The net spin moment per atom and density of states near the Fermi level of films with (110) faces

The table below lists the net spin moment per atom and density of states near the Fermi level of 16 films with (110) faces, all calculated with LDA in SIESTA 5.4.2. Before these calculations, each structure was relaxed with another method, PBE.

```
crystal	crystal structure	film	net moment per atom (μB)	DOS within 0.2 eV of the Fermi level (states/eV per atom)
Ti2CrN3(110)	I4/mmm	4.2 Å	0.4	0.43
MnNiAs(110)	half-Heusler	6.0 Å	1.3	0.50
Al2CoNi(110)	P4/mmm	8.2 Å	0.0	0.60
Al2CoCu(110)	P4/mmm	10.2 Å	0.0	0.62
Al2CoPt(110)	P4/mmm	4.2 Å	0.0	0.65
FeHgPt2(110)	P4/mmm	4.1 Å	1.0	0.81
Fe2CoPd(110)	P4/mmm	3.9 Å	2.0	0.89
Mn2RuSi(110)	F-43m	4.1 Å	2.0	0.92
Ta2CoMo(110)	Heusler	8.9 Å	0.1	0.93
Fe3Co2Pt(110)	P4/mmm	3.9 Å	2.1	0.96
MnFeNi2(110)	P4/mmm	3.7 Å	2.0	1.01
AlFe2Sn(110)	–	8 Å, Sn at the surface	1.0	1.05
TiFe2Mo(110)	P4/mmm	8.3 Å	0.3	1.22
Ni2CuIr(110)	Pmmm	4.2 Å	0.3	1.64
Ni2AuIr(110)	Pmmm	4.3 Å	0.4	1.68
NiPt(110)	P4/mmm	7.7 Å	0.5	1.73
```

Of all the crystals in the table, NiPt(110) has the highest density of states near the Fermi level, at 1.73 states/eV per atom, and Ti2CrN3(110) has the lowest, at 0.43 states/eV per atom. Knowing the net spin moment per atom of a crystal here tells us little about its density of states near the Fermi level.